Here you find 9 crystals of space group I4/mmm with their band gap, density and mean nearest-neighbour distance, all calculated with r2SCAN+D3(BJ) using the unnamed code.

```
crystal,band gap (eV),density (g/cm³),mean nearest-neighbour distance (Å)
TiNb4N5,0.000,7.82,2.140
ZrAl3,0.000,4.22,2.814
AgAu3,0.000,16.95,2.888
AgPd3,0.000,11.70,2.754
Au5HBr4,0.150,8.08,2.236
Au5HCl4,0.221,7.93,2.188
Au5HI4,0.295,7.90,2.293
BaO2,2.692,5.71,1.877
PbF4,2.719,6.53,2.039
```

I expected a steady trend along Au5HCl4 0.221 eV, Au5HBr4 0.150 eV, Au5HI4 0.295 eV, a series in which just one element moves down a group, but the band gap changes direction. In most cases, the crystals whose band gap is larger are those whose mean nearest-neighbour distance is smaller. There are exceptions, such as Au5HI4 and TiNb4N5: Au5HI4 has the larger band gap (0.295 eV against 0.000 eV), yet its mean nearest-neighbour distance is larger (2.293 Å against 2.140 Å).